Minimum direct gap and effective electron mass of crystals that contain oxygen from calculation

The following table gives the minimum direct gap and effective electron mass for 9 crystals that contain oxygen. These values come from PBE calculations carried out in PySCF 2.15.1. The mean atomic mass follows from the formula alone and does not depend on the calculations.

| crystal | minimum direct gap (eV) | mean atomic mass (u) | electron mass (mₑ) |
|---|---|---|---|
| LuScO3 (P3m1) | 3.861 | 54 | 1.03 |
| YScO3 (P3m1) | 3.906 | 36 | 0.98 |
| ZrHfO4 (P-4m2) | 4.394 | 56 | 0.88 |
| CaMoGeO6 (P312) | 2.065 | 34 | 0.76 |
| Ca2ZrHfO6 (P4mm) | 3.890 | 45 | 0.66 |
| HfSi2GeO8 (I-4m2) | 1.187 | 36 | 0.35 |
| YGaO3 (P6_3/mmc) | 2.757 | 41 | 0.34 |
| ScInO3 (P3m1) | 1.989 | 42 | 0.33 |
| BaSrTeO (P4/mmm) | 1.349 | 92 | 0.27 |

Crystals with a larger effective electron mass tend to have a larger minimum direct gap as well. Compared with ZrHfO4, LuScO3 has a larger effective electron mass (1.03 mₑ against 0.88 mₑ) but a smaller minimum direct gap (3.861 eV against 4.394 eV), contrary to the trend.